For 10 crystals of space group Pm, the densities of states near the Fermi level were calculated with AM05 using VASP. The results are given in the table. The calculations used crystal structures that had been relaxed with PBE. Unlike the other columns, the mean atomic mass was derived from the formula.

| crystal | mean atomic mass (u) | DOS within 0.2 eV of the Fermi level (states/eV per atom) |
|---|---|---|
| PtIrSiGe | 122 | 0.148 |
| CoPtSiGe | 89 | 0.240 |
| Pt4Si3Ge | 117 | 0.245 |
| PdPtSiGe | 101 | 0.256 |
| TaNb3N4 | 64 | 0.297 |
| NiPd2PtGe4 | 95 | 0.320 |
| NiPtSiGe | 89 | 0.364 |
| TaNb3P4 | 73 | 0.696 |
| MnCoTe2S2 | 72 | 0.712 |
| ZnCu3Se3S | 66 | 0.750 |

With 0.750 states/eV per atom, the density of states near the Fermi level of ZnCu3Se3S is the highest in the set. With 0.148 states/eV per atom, that of PtIrSiGe is the lowest. A higher density of states near the Fermi level is mostly accompanied by a lower mean atomic mass in this table. An exception is TaNb3P4: its density of states near the Fermi level is higher than that of TaNb3N4 (0.696 states/eV per atom against 0.297 states/eV per atom), yet its mean atomic mass is higher (73 u against 64 u).